Density of states near the Fermi level and formation energy across crystals of three elements

Using VASP with r2SCAN, we obtained the density of states near the Fermi level and formation energy of 9 crystals of three elements, listed in the table below.

| crystal | structure | DOS within 0.2 eV of the Fermi level (states/eV per atom) | formation energy (eV/atom) |
|---|---|---|---|
| LaPd2As2 | I4/mmm | 0.301 | -1.0044 |
| TaNbSi | Ima2 | 0.570 | -0.6178 |
| Al3RhN | Pm-3m | 0.256 | -0.5867 |
| Ni3RuSi4 | Pm | 0.203 | -0.5272 |
| Zr2SiGe3 | C2 | 0.313 | -0.5253 |
| CoNiSe3 | R-3 | 0.732 | -0.2938 |
| TiAl6Co | P-6m2 | 0.402 | -0.1607 |
| TiMoGe | R3m | 0.851 | -0.0007 |
| Si4SnC | P3m1 | 0.160 | 0.4766 |

Knowing the formation energy of a crystal here says little about its density of states near the Fermi level. The density of states near the Fermi level spans from 0.160 states/eV per atom for Si4SnC to 0.851 states/eV per atom for TiMoGe.